For 10 crystals of three elements, the Poisson's ratio and volume per atom given below were calculated at the PBEsol level using VASP 6.6.1.

```
crystal            Poisson's ratio  volume per atom (Å³)
KCuS2 (Cmcm)                  0.33                28.621
In3CoNi2 (Cmmm)               0.29                16.725
TaNbC (P3m1)                  0.29                13.716
Rb4MoS4 (P-43m)               0.29                32.054
Ti2PtSi2 (P4/mbm)             0.26                14.485
ZrCrN2 (P4/mmm)               0.24                10.541
Mg3ZnO4 (Pm-3m)               0.23                 9.447
NaCaP (P-62m)                 0.21                22.226
GeC3O8 (C2)                   0.17                 8.879
Sc2TiB6 (R-3m)                0.12                 9.331
```

The highest Poisson's ratio in the table belongs to KCuS2 (0.33). The lowest belongs to Sc2TiB6 (0.12). The table shows a tendency for Poisson's ratio and volume per atom to increase together: where the Poisson's ratio is higher, the volume per atom is mostly larger. TaNbC and NaCaP run against this tendency. The Poisson's ratio of TaNbC is higher (0.29 against 0.21), yet its volume per atom is smaller (13.716 Å³ against 22.226 Å³).